Here we give the lattice parameter a, density and formation energy for 11 crystals of space group P3m1 that contain sulfur. These are calculated values, obtained with PBE+D3(BJ) in GPAW. Unlike the other columns, the mean atomic mass comes from the formula alone, not from the calculations.

| crystal | a (Å) | mean atomic mass (u) | density (g/cm³) | formation energy (eV/atom) |
|---|---|---|---|---|
| Hf4Te3Se3S2 | 3.7386 | 116.5 | 7.690 | -1.225 |
| ReW3Se4S4 | 3.2021 | 98.5 | 8.874 | -0.626 |
| Zr2Pt2Se7S | 3.7138 | 96.5 | 7.299 | -0.894 |
| Nb2W2Se7S | 3.3268 | 94.9 | 7.845 | -0.739 |
| TaSn2Se3S3 | 3.6237 | 83.5 | 6.176 | -0.578 |
| In2Ag2HgS5 | 4.0862 | 80.6 | 5.192 | -0.235 |
| GaInSeS | 3.8099 | 73.9 | 4.847 | -0.575 |
| Ga8Se7S | 3.7596 | 71.4 | 4.904 | -0.582 |
| TiW2MoS8 | 3.1831 | 64.0 | 6.062 | -1.047 |
| K4Ga4Se7S | 3.9083 | 63.8 | 3.607 | -0.131 |
| Nb2WMoS8 | 3.2229 | 60.2 | 5.561 | -1.073 |

Of all the crystals in the table, In2Ag2HgS5 has the largest lattice parameter a (4.0862 Å) and TiW2MoS8 has the smallest lattice parameter a (3.1831 Å). On the whole, the higher the formation energy, the larger the lattice parameter a. The rule does not hold for every pair. Although ReW3Se4S4 has the higher formation energy (-0.626 eV/atom, compared with -1.225 eV/atom for Hf4Te3Se3S2), its lattice parameter a of 3.2021 Å is smaller than the 3.7386 Å of Hf4Te3Se3S2. Averaged over the 4 crystals that contain tungsten, the lattice parameter a is 3.2337 Å. For the remaining crystals the mean is 3.8057 Å.